Young's modulus, elastic constant C13, elastic constant C33 and mean nearest-neighbour distance for a set of crystals that contain titanium

We calculated the Young's modulus, elastic constant C13, elastic constant C33 and mean nearest-neighbour distance of 14 crystals that contain titanium with PBEsol. The runs were done in the unnamed code. The table shows the results.

```
crystal   structure  Young's modulus (GPa)  C13 (GPa)  C33 (GPa)  mean nearest-neighbour distance (Å)
TiCrSb2       P-3m1                 132.82       79.0        138                               2.7108
TiNiSi2      P4/mmm                 141.68      118.5        282                               2.5711
Ti2WSi2      P4/mbm                 310.83      117.9        252                               2.4583
Ti3Co4Ag       R-3m                 130.21      140.8        288                               2.4386
Ti3Co4Pt       R-3m                 182.76      143.5        340                               2.3968
TiNiSi4        R-3m                 202.67       74.3        301                               2.3519
Ti2Ni3S2       R-3m                 159.61      112.2        287                               2.2857
TiAlMoC       P-3m1                 309.21      105.5        311                               2.2610
TiRuWC        P-6m2                 292.17      174.1        514                               2.2423
Ti3MoN4       P-6m2                 472.50      113.8        828                               2.1240
Ti2NbC2N       I4mm                 506.43      129.4        618                               2.1146
TiB        I4_1/amd                 459.89       95.5        453                               2.0885
Ti3N         P6_322                 198.56      102.4        318                               2.0528
TiNbN2          R3m                 177.59      192.1        336                               1.9837
```

Crystals with a higher elastic constant C33 mostly have a smaller mean nearest-neighbour distance. One exception is TiRuWC. It has a higher elastic constant C33 than Ti3N (514 GPa against 318 GPa), but a larger mean nearest-neighbour distance (2.2423 Å against 2.0528 Å). Compare also Ti3MoN4 with TiNbN2. Ti3MoN4 has the higher elastic constant C33 of the two (828 GPa and 336 GPa). Even so, the mean nearest-neighbour distance of Ti3MoN4 is larger: 2.1240 Å, against 1.9837 Å for TiNbN2. The largest value of the mean nearest-neighbour distance is 2.7108 Å, for TiCrSb2. The smallest is 1.9837 Å, for TiNbN2.